Computed elastic constant C12, maximum zone-centre phonon frequency without LO shift, longitudinal speed of sound and Debye temperature for crystals that contain cobalt

Here are 16 crystals that contain cobalt, each with its elastic constant C12, maximum zone-centre phonon frequency without LO shift, longitudinal speed of sound and Debye temperature as calculated using MACE-MPA-0 in MACE 0.3.16.

```
crystal                C12 (GPa)  max. phonon at Γ, no LO shift (cm⁻¹)  longitudinal speed of sound (km/s)  elastic Debye temperature (K)
TaCo2Rh (P4/mmm)             216                                231.42                               5.910                          455.2
HfCoBi (half-Heusler)         86                                219.47                               4.272                          282.4
MgFeCo2 (P4/mmm)              90                                286.23                               5.847                          465.5
Al3CoNiIr (P3m1)             137                                338.09                               5.885                          430.4
TiAl6Co (P-6m2)              117                                430.23                               7.214                          504.1
Co2Ni2Cu (R-3m)              145                                270.46                               6.007                          480.1
V13Co3 (P4/mmm)              159                                264.78                               6.503                          436.0
Co2Cu3 (R-3m)                128                                235.43                               5.304                          413.4
CoW7 (Im-3m)                 236                                184.30                               5.068                          344.2
Al4CoPt (P4/mmm)              55                                374.32                               5.945                          412.2
Co3Ru2Si10 (R-3m)            144                                348.75                               6.402                          349.2
TaAlCoRh (P4mm)              140                                307.34                               5.484                          385.1
Co4WMo3 (P-6m2)              262                                209.48                               5.293                          304.8
CoNi3PtGe (P3m1)             184                                265.47                               4.765                          290.9
Hf4CoIr3Sb4 (P-43m)          110                                223.89                               4.539                          289.2
Al5Co (P4/mmm)                71                                282.49                               6.398                          438.8
```

No crystal in the table has a maximum zone-centre phonon frequency without LO shift above that of TiAl6Co, which comes to 430.23 cm⁻¹, and none falls below that of CoW7, at 184.30 cm⁻¹. Where the maximum zone-centre phonon frequency without LO shift is higher, the longitudinal speed of sound is usually higher as well.

One pair that breaks the pattern is Al3CoNiIr and V13Co3. Although Al3CoNiIr has a higher maximum zone-centre phonon frequency without LO shift (338.09 cm⁻¹, compared with 264.78 cm⁻¹ for V13Co3), its longitudinal speed of sound is lower (5.885 km/s, compared with 6.503 km/s). The maximum zone-centre phonon frequency without LO shift of Co2Ni2Cu (270.46 cm⁻¹) is close to that of CoNi3PtGe (265.47 cm⁻¹), but the longitudinal speed of sound is not: 6.007 km/s for Co2Ni2Cu, 4.765 km/s for CoNi3PtGe. Those 5 crystals that contain aluminium come out at 346.49 cm⁻¹ for the mean maximum zone-centre phonon frequency without LO shift, and the remaining crystals at 249.06 cm⁻¹.

Calculations of this kind cannot tell us whether all of these crystals can actually be made, and some of them exist only on paper.